A comparison of volume per atom and density in crystals of space group C2/m

Calculations with MACE-MPA-0 in MACE 0.3.16 provided the volume per atom and density of 10 crystals of space group C2/m, which are presented in the following table. Unlike the other columns, the mean atomic mass is not a result of the calculations but is obtained from the formula of each crystal.

| crystal | volume per atom (Å³) | mean atomic mass (u) | density (g/cm³) |
|---|---|---|---|
| Mn3CoTe4 | 21.645 | 91.77 | 7.040 |
| Ge3SnTe4 | 28.401 | 105.88 | 6.190 |
| ZnCd5Te6 | 29.751 | 116.09 | 6.479 |
| Li4MgPbO4 | 12.146 | 32.33 | 4.419 |
| La4NiPdO8 | 15.129 | 60.62 | 6.654 |
| AlRh | 13.935 | 64.95 | 7.739 |
| Ni12PdPt2 | 12.106 | 80.06 | 10.982 |
| YTaO4 | 15.663 | 55.64 | 5.899 |
| CeCO | 15.095 | 56.04 | 6.165 |
| HfTi2SiO8 | 10.392 | 35.86 | 5.730 |

A positive relation between mean atomic mass and volume per atom is apparent. Crystals whose mean atomic mass is higher generally have a larger volume per atom, though not in every case. Ni12PdPt2 and YTaO4 go against this tendency. Ni12PdPt2 has the higher mean atomic mass of the two (80.06 u against 55.64 u). Yet its volume per atom is smaller: 12.106 Å³ against 15.663 Å³.

Calculations of this type leave open whether all of these crystals can be made. Several of them exist only on paper.